**Crystals of space group P4/mmm that contain germanium: formation energy, volume per atom and bulk modulus**

This entry collects the formation energy, volume per atom and bulk modulus of 7 crystals of space group P4/mmm that contain germanium. The values are results of HSE06 calculations performed with the unnamed code. The mean atomic mass is not a result of the calculations. It follows directly from the chemical formula.

| crystal | mean atomic mass (u) | formation energy (eV/atom) | volume per atom (Å³) | bulk modulus (GPa) |
|---|---|---|---|---|
| Ca6SiGeO2 | 37.32 | -1.553 | 20.89 | 63.64 |
| Pd4SiGe | 87.73 | -0.676 | 15.82 | 159.19 |
| CdGeSe2 | 85.75 | -0.380 | 22.54 | 66.40 |
| Pt4SiGe | 146.84 | -0.711 | 15.93 | 212.21 |
| NiSiGe | 53.14 | -0.253 | 14.13 | 136.89 |
| Ba6SiGeO2 | 95.67 | -1.296 | 30.87 | 41.79 |
| Sr6SiGeO2 | 65.84 | -1.397 | 25.59 | 50.85 |

The volume per atom ranges from 14.13 Å³ for NiSiGe to 30.87 Å³ for Ba6SiGeO2. The bulk modulus generally decreases as the volume per atom increases. Where the volume per atom is larger, the bulk modulus is for the most part lower. Compare Pt4SiGe and NiSiGe: the volume per atom is larger for Pt4SiGe (15.93 Å³ against 14.13 Å³), whereas the bulk modulus of Pt4SiGe is higher (212.21 GPa against 136.89 GPa). This does not follow the tendency. In the series Ca6SiGeO2 20.89 Å³, Sr6SiGeO2 25.59 Å³, Ba6SiGeO2 30.87 Å³, only one element changes, descending one group of the periodic table, and the volume per atom increases at each step. The 3 crystals that contain oxygen have a mean volume per atom of 25.78 Å³, while the remaining crystals have a mean of 17.11 Å³.

Whether each of these crystals can actually be prepared is not established by such calculations. Some are known only as theoretical structures.